Crystals that contain palladium compared by volume per atom, density of states near the Fermi level and elastic constant C33

Listed below are 18 crystals that contain palladium, each with its volume per atom, density of states near the Fermi level and elastic constant C33, all calculated with PBEsol as implemented in the unnamed plane-wave code.

```
crystal	structure	volume per atom (Å³)	DOS within 0.2 eV of the Fermi level (states/eV per atom)	C33 (GPa)
Ti2Al2Cu2PdPt	P-4m2	14.074	0.5	187.39
InAuPd2	P4/mmm	16.241	0.2	220.30
SrCuPdGe2	I-4m2	18.762	0.5	132.04
ThPd2Ge2	I4/mmm	18.471	0.5	210.38
V3Pd2	I4/mmm	13.598	0.9	246.15
LaPdSb2	P4/nmm	24.823	0.7	96.64
BaPd5	P6/mmm	18.704	0.9	227.33
Rb2AgPdF6	I4/mmm	16.198	0.3	97.28
PdSi	NiAs type	15.372	0.5	267.11
Cu3Pd3Sn2	P-6m2	14.888	0.4	253.67
PdPtGe	I-4m2	16.249	0.3	198.71
V2Pd	P4/nmm	13.512	0.9	251.34
InAuPdSb	P3m1	20.951	0.3	172.37
TiPdSi	P-62m	14.499	0.6	243.04
PdSe	P4_2/mmc	21.375	0.4	192.53
Y3Zn2Pd	P4/mmm	21.408	0.7	109.00
CuAuPd2	P3m1	14.510	0.8	285.87
NiPd	P4/mmm	12.619	1.6	261.69
```

The elastic constant C33 ranges from 96.64 GPa for LaPdSb2 to 285.87 GPa for CuAuPd2. In general, the elastic constant C33 decreases as the volume per atom increases, although the correspondence is not strict. BaPd5 departs from this trend. Its volume per atom is larger than that of Ti2Al2Cu2PdPt (18.704 Å³ against 14.074 Å³), yet its elastic constant C33 is higher (227.33 GPa against 187.39 GPa). Although the volume per atom of SrCuPdGe2 (18.762 Å³) is close to that of BaPd5 (18.704 Å³), their elastic constant C33 differs markedly: 132.04 GPa against 227.33 GPa.